Calculated volume per atom and formation energy for crystals that contain aluminium

Here we look at 8 crystals that contain aluminium. For each one, the table gives the volume per atom and formation energy, calculated with r2SCAN using VASP.

| crystal | volume per atom (Å³) | formation energy (eV/atom) |
|---|---|---|
| AlInO3 (I4/mcm) | 9.9 | -2.4252 |
| AlInO3 (R-3) | 10.5 | -2.5651 |
| LuScAl2O6 (P-3m1) | 10.7 | -3.6431 |
| Al3Ni2Ru (Cmmm) | 12.3 | -0.7382 |
| AlGa3P2N2 (Cm) | 15.3 | -0.5120 |
| Al3Pt (P-6m2) | 15.6 | -0.4050 |
| Al5BO (C2) | 17.9 | -0.4521 |
| Al4Ga3P7 (R3m) | 20.4 | -0.6481 |

- The formation energy and the volume per atom tend to go together here. In most cases, a crystal whose formation energy is higher also has a volume per atom that is larger, although there can be exceptions.
- One exception is given by AlInO3 (I4/mcm) and LuScAl2O6, with values of formation energy of -2.4252 eV/atom and -3.6431 eV/atom and values of volume per atom of 9.9 Å³ and 10.7 Å³. Here the crystal with the higher formation energy, AlInO3 (I4/mcm), has the smaller volume per atom.
- Likewise, Al3Pt and Al4Ga3P7 do not fit the tendency. The formation energy of Al3Pt (-0.4050 eV/atom) is higher than that of Al4Ga3P7 (-0.6481 eV/atom), while the volume per atom of Al3Pt (15.6 Å³) is smaller than the volume per atom of Al4Ga3P7 (20.4 Å³).